# Table of mean nearest-neighbour distance and electron affinity for sheets that contain bromine

VASP 6.6.1 calculations at the PBE+D3(BJ) level gave the mean nearest-neighbour distance and electron affinity of the 10 sheets that contain bromine listed here.

```
crystal                       form  mean nearest-neighbour distance (Å)  electron affinity (eV)
BiSbBr6                   3 layers                                2.835                     4.2
NiBr2      turned 180°, Br over Br                                2.530                     5.2
ZnSnBr6                   2 layers                                2.631                     5.1
Bi2BrClO2             single layer                                2.594                     4.7
InBr3                     2 layers                                2.710                     4.5
SbBr3                     3 layers                                2.759                     4.2
MgBr2                     2 layers                                2.672                     2.6
NbInP2Br2             single layer                                2.533                     5.4
CdBr2                     3 layers                                2.800                     4.2
ZrBrN                 single layer                                2.347                     4.6
```

The mean nearest-neighbour distance ranges from 2.347 Å for ZrBrN to 2.835 Å for BiSbBr6. Crystals with a larger electron affinity mostly have a smaller mean nearest-neighbour distance. BiSbBr6 runs against this: its electron affinity is larger than that of MgBr2 (4.2 eV against 2.6 eV), but its mean nearest-neighbour distance is larger (2.835 Å against 2.672 Å).